Calculated values of band gap and volume per atom for crystals that contain potassium

Calculations with PW91 in SIESTA yield the band gap and volume per atom for 9 crystals that contain potassium. These values make up the table.

| crystal | structure | band gap (eV) | volume per atom (Å³) |
|---|---|---|---|
| KS | P-62m | 1.3 | 30.96 |
| KBaI3 | P4/mbm | 3.5 | 55.49 |
| KTaO3 | cubic perovskite | 2.0 | 12.97 |
| K10N3Cl | P-6m2 | 0.0 | 35.84 |
| KScHfSnO6 | Pm | 2.4 | 14.18 |
| KNbO3 | R3m | 2.1 | 13.26 |
| KNbS2 | P6_3/mmc | 0.8 | 20.55 |
| KScNb2O6 | P4/mmm | 0.0 | 12.83 |
| KLaHf2O6 | P4/mmm | 3.4 | 14.14 |

Within this set, knowing the volume per atom of a crystal says little about its band gap. A mean volume per atom of 13.48 Å³ holds for the 5 crystals that contain oxygen. The rest have a mean of 35.71 Å³. With a volume per atom of 12.97 Å³, KTaO3 is close to KScNb2O6 at 12.83 Å³. Its band gap of 2.0 eV, however, lies well apart from the 0.0 eV of KScNb2O6. Among these crystals, KBaI3 reaches the largest volume per atom. The crystal with the smallest volume per atom is KScNb2O6. The band gaps from PW91 tend to be smaller than those found by measurement. Measured volumes are usually slightly smaller than those from PW91. Measured densities are correspondingly slightly higher.